For 9 crystals of two elements, the table lists the density and volume per atom as computed with PBE. I ran all calculations in VASP.

| crystal | structure | density (g/cm³) | volume per atom (Å³) |
|---|---|---|---|
| Al5Cu3 | I4/mmm | 4.66 | 14.50 |
| AuOs3 | Cu3Au type | 21.20 | 15.03 |
| Si2As | P4/nmm | 4.34 | 16.72 |
| YSi6 | R-3m | 3.58 | 17.05 |
| SiGe3 | P-62m | 4.85 | 21.07 |
| SiGe3 | P3m1 | 4.47 | 22.86 |
| YW | rock salt | 9.21 | 24.59 |
| In4O | I-43m | 5.77 | 27.37 |
| Na4Cu | P6mm | 1.36 | 37.91 |

I find no clear relation between the volume per atom and the density in this set. The density follows from the mean atomic mass and the volume per atom: dividing the former, in u, by the latter, in Å³, and multiplying by 1.6605 yields g/cm³. I find the largest volume per atom for Na4Cu and the smallest for Al5Cu3, at 37.91 Å³ and 14.50 Å³ respectively.